**Results for crystals that contain scandium: formation energy and volume per atom**

We have now completed MACE-MPA-0 calculations in MACE 0.3.16 for 11 crystals that contain scandium, and the table below gives the resulting formation energy and volume per atom for each of them.

| crystal | structure | formation energy (eV/atom) | volume per atom (Å³) |
|---|---|---|---|
| MgSc | C2/m | 0.00 | 23.8 |
| MgSc2Ga2 | P4/mbm | -0.53 | 20.1 |
| Sc3InB | Pm-3m | -0.42 | 20.1 |
| ScZr3Al12 | P4mm | -0.46 | 17.2 |
| ScNi2Sn | Heusler | -0.56 | 15.3 |
| Ba2ScTaO6 | Fm-3m | -3.34 | 14.4 |
| Sr2ScTaO6 | Amm2 | -3.30 | 13.8 |
| La3Sc2TiO9 | Cmmm | -3.48 | 13.1 |
| Y3Sc2AlN6 | Cm | -1.60 | 12.8 |
| Sc3AlInN5 | R3m | -1.31 | 11.2 |
| ScAl5In2N8 | P2/m | -0.86 | 10.0 |

The largest volume per atom in the table belongs to MgSc (23.8 Å³), and the smallest to ScAl5In2N8 (10.0 Å³). The table suggests that a higher formation energy goes, more often than not, with a larger volume per atom. The comparison between ScAl5In2N8 and Ba2ScTaO6 runs the other way. Although the formation energy of ScAl5In2N8 is higher, at -0.86 eV/atom against -3.34 eV/atom, its volume per atom is smaller, at 10.0 Å³ against 14.4 Å³. Taking the mean volume per atom separately, we obtain 11.3 Å³ for the 3 crystals that contain nitrogen and 17.2 Å³ for all others.